### Properties of crystals of space group Cmm2 that contain oxygen: lattice parameter b, band gap and lattice parameter c

Calculations with LDA in GPAW 26.7.0 supplied the lattice parameter b, band gap and lattice parameter c shown below for 10 crystals of space group Cmm2 that contain oxygen.

```
crystal    b (Å)  band gap (eV)  c (Å)
Hf2GeSnO8  6.610          2.594  6.237
ZrGeSn2O8  6.614          2.147  6.219
SiGeSn2O8  6.354          1.793  5.978
HfSiGe2O8  6.346          2.401  5.836
HfGe2SnO8  6.483          1.999  6.084
ZrSiGe2O8  6.357          2.405  5.844
TiGeSn2O8  6.493          1.857  6.091
SiGe2SnO8  6.292          2.005  5.818
WSiGe2O8   6.218          0.000  5.936
Zr2GeSnO8  6.615          2.589  6.262
```

Crystals with a larger lattice parameter b tend to have a larger lattice parameter c as well, although the relation is not strict. The tendency does not hold for HfSiGe2O8 and WSiGe2O8. With a lattice parameter b of 6.346 Å, HfSiGe2O8 exceeds WSiGe2O8 (6.218 Å), while its lattice parameter c of 5.836 Å is smaller than the 5.936 Å of WSiGe2O8. The lattice parameter c is largest for Zr2GeSnO8 and smallest for SiGe2SnO8, the two values being 6.262 Å and 5.818 Å.

Band gaps from LDA tend to fall below the measured ones.